Calculations with optB88-vdW in SIESTA gave the density of states near the Fermi level, work function and maximum atomic spin moment of the 6 films with (110) faces listed here. The geometries used here came from an earlier relaxation with PBE.

```
crystal       crystal structure    film  DOS within 0.2 eV of the Fermi level (states/eV per atom)  work function (eV)  max. spin moment of an atom (μB)
MnFeNi2(110)               Pmmm   6.3 Å                                                        0.9               4.489                               3.9
FeRh(110)             CsCl type  10.6 Å                                                        0.9               4.761                               3.3
MnAl2Cu(110)             P4/mmm   4.0 Å                                                        0.5               4.339                               3.2
Fe(110)                     bcc  10.0 Å                                                        1.2               4.696                               2.6
Co2RhRu(110)             P4/mmm   7.4 Å                                                        1.7               4.777                               1.5
Al2CoRh(110)             P4/mmm   4.2 Å                                                        1.0               4.627                               0.7
```

Crystals with a higher density of states near the Fermi level tended to have a larger work function as well. The tendency did not hold for Al2CoRh(110) and FeRh(110). With a higher density of states near the Fermi level (1.0 states/eV per atom against 0.9 states/eV per atom), Al2CoRh(110) nevertheless had the smaller work function of the two (4.627 eV against 4.761 eV). Taken separately, the 3 crystals that contain rhodium averaged 1.2 states/eV per atom in density of states near the Fermi level, while the others averaged 0.9 states/eV per atom. Of the crystals listed, Co2RhRu(110) had the highest density of states near the Fermi level, 1.7 states/eV per atom, and MnAl2Cu(110) had the lowest density of states near the Fermi level, 0.5 states/eV per atom.